### Crystals that contain sulfur and their calculated volume per atom and minimum optical phonon frequency

For 9 crystals that contain sulfur we calculated the volume per atom and minimum optical phonon frequency with PET-MAD-S 1.6, using UPET 0.3.1, and the results are collected in the table below.

| crystal | structure | volume per atom (Å³) | min. optical phonon at Γ (cm⁻¹) |
|---|---|---|---|
| HgPbSeS | P3m1 | 32.8 | 14.83 |
| In2TeS | Ima2 | 29.9 | -36.60 |
| Sb2TeS2 | I4/mmm | 25.6 | -71.25 |
| CdSnS2 | P4/mmm | 22.4 | -72.97 |
| Cu2GeTe2S | P3m1 | 19.9 | -104.42 |
| V2SeS | C2/m | 14.5 | -144.45 |
| WTeSO9 | P3m1 | 11.8 | -198.50 |
| BaBeS4 | P2_1/c | 22.0 | -285.90 |
| TiSO4 | Cmmm | 10.0 | -598.76 |

Of all the crystals listed, HgPbSeS has the highest minimum optical phonon frequency (14.83 cm⁻¹) and TiSO4 the lowest (-598.76 cm⁻¹). On the whole, crystals with a higher minimum optical phonon frequency also tend to have a larger volume per atom, although the trend is not without exceptions. V2SeS and BaBeS4 go against this tendency: with a minimum optical phonon frequency of -144.45 cm⁻¹, V2SeS exceeds BaBeS4 (-285.90 cm⁻¹) in this respect, yet its volume per atom, 14.5 Å³, is smaller than that of BaBeS4, 22.0 Å³.

In the phonon table, negative frequencies stand for imaginary ones, and an imaginary frequency means that the structure is not stable in this form. These calculations do not establish that all the crystals can be made, and some of them exist only on paper.